Tabulated formation energy and maximum atomic spin moment of crystals of space group P2

Listed below are 12 crystals of space group P2 together with their formation energy and maximum atomic spin moment. These values were obtained from PBEsol calculations in VASP. The mean atomic mass is not a calculated result. It follows directly from the chemical formula.

| crystal | mean atomic mass (u) | formation energy (eV/atom) | max. spin moment of an atom (μB) |
|---|---|---|---|
| CrMoBi4 | 163.98 | 0.4094 | 3.069 |
| MnFe3Ni7Pt5 | 100.55 | -0.1642 | 3.450 |
| Mn2Fe2Ni7Pt5 | 100.49 | -0.1797 | 3.354 |
| HfMn3Fe3Ge6 | 72.82 | -0.3472 | 1.880 |
| NdYTa2O8 | 60.25 | -3.3178 | 2.805 |
| Hf2TiRuO8 | 52.83 | -2.7967 | 1.400 |
| Hf2TiMoO8 | 52.40 | -3.0004 | 1.440 |
| HfMn3Fe3Si6 | 52.26 | -0.5912 | 1.544 |
| Hf2TiVO8 | 48.65 | -3.1660 | 0.935 |
| HfV2MoO8 | 42.03 | -2.5370 | 1.367 |
| HfNbV2O8 | 41.77 | -2.7800 | 1.461 |
| Mg6CoNi2 | 35.79 | -0.0639 | 0.795 |

The data indicate that mean atomic mass and maximum atomic spin moment tend to increase together. A higher mean atomic mass is mostly accompanied by a larger maximum atomic spin moment. The tendency is not followed by Hf2TiRuO8 and HfMn3Fe3Si6. Here Hf2TiRuO8 has the higher mean atomic mass, 52.83 u compared with 52.26 u, while its maximum atomic spin moment of 1.400 μB is smaller than the value of 1.544 μB for HfMn3Fe3Si6. A second exception is given by Hf2TiVO8 and HfNbV2O8. Of the two, the higher mean atomic mass belongs to Hf2TiVO8 (48.65 u, against 41.77 u for HfNbV2O8), while its maximum atomic spin moment of 0.935 μB is nonetheless smaller than the 1.461 μB of HfNbV2O8. The 7 crystals that contain hafnium have a mean maximum atomic spin moment of 1.432 μB, compared with 2.695 μB for the remaining crystals. Of the crystals in the table, MnFe3Ni7Pt5 has the largest maximum atomic spin moment, at 3.450 μB, and Mg6CoNi2 has the smallest, at 0.795 μB.